### Table of calculated Poisson's ratio, estimated Vickers hardness and longitudinal speed of sound for crystals that contain germanium

Listed below are the Poisson's ratio, estimated Vickers hardness and longitudinal speed of sound of 9 crystals that contain germanium, as calculated with PBEsol using VASP 6.6.1.

\begin{tabular}{lrrr}
\hline
crystal & Poisson's ratio & estimated Vickers hardness (GPa) & longitudinal speed of sound (km/s) \\
\hline
Si2GeC (I-42d) & 0.208 & 14.58 & 8.1 \\
GeSn5C6 (P31m) & 0.221 & 14.72 & 6.4 \\
Si3Ge (Cmcm) & 0.223 & 8.97 & 7.3 \\
Si3Ge (P-3m1) & 0.226 & 8.87 & 7.2 \\
Si7Ge (I-42m) & 0.227 & 9.15 & 7.9 \\
SiGe2Sn (Pmm2) & 0.237 & 6.11 & 4.9 \\
Si7GeSn2 (Imm2) & 0.251 & 6.92 & 6.1 \\
SiGe5N8 (I-4) & 0.277 & 16.23 & 8.0 \\
GeSn (P-3m1) & 0.312 & 3.19 & 3.7 \\
\hline
\end{tabular}

Of the crystals listed, Si2GeC has the highest longitudinal speed of sound (8.1 km/s) and GeSn the lowest longitudinal speed of sound (3.7 km/s). The estimated Vickers hardnesses and longitudinal speeds of sound in the table are broadly correlated: crystals with a higher estimated Vickers hardness mostly show a higher longitudinal speed of sound.

Counter to this tendency, the longitudinal speed of sound of GeSn5C6 (6.4 km/s) is lower than that of Si3Ge (Cmcm) (7.3 km/s), even though the estimated Vickers hardness of GeSn5C6 is higher (14.72 GPa vs 8.97 GPa). Among the crystals in the table, 4 contain tin. Their mean longitudinal speed of sound is 5.3 km/s, while that of the others is 7.7 km/s.